**Crystals that contain sulfur, maximum atomic spin moments**

This table holds calculated maximum atomic spin moments for 14 crystals that contain sulfur. The method was PBEsol, and the program was Quantum ESPRESSO 7.5. The mean atomic mass is not a calculated result but follows from the formula.

```
crystal	structure	mean atomic mass (u)	max. spin moment of an atom (μB)
Li2FeS3	C2/m	27.7	1.6
Mn3SO6	R3	29.3	3.9
MgMnS2	R3m	35.8	4.1
CrS2	Fd-3m	38.7	2.1
TiCrCuS4	Imma	41.7	2.5
FeCu6GeS8	F-43m	47.9	2.5
Fe2Ni3S2	R-3m	50.3	3.1
Mn2SeS	P-6m2	55.2	3.6
Ba2Ni2S2OF2	I4/mmm	56.7	0.2
MnCdS2	P3m1	57.9	4.1
ZrHf2V2S10	R3m	58.0	1.5
Mn2FeSe2S	P3m1	59.3	3.7
Ba2CoCu2S2O2	I4/mmm	61.9	1.6
MnAg2SnS4	I-42m	64.7	3.9
```

For MnCdS2 and ZrHf2V2S10 the mean atomic masses are nearly equal, 57.9 u and 58.0 u, while the maximum atomic spin moments differ clearly, 4.1 μB and 1.5 μB. The table shows no clear tendency connecting mean atomic mass with maximum atomic spin moment. Split by whether they contain manganese, the crystals give mean maximum atomic spin moments of 3.9 μB for the 6 that do and 1.9 μB for the others.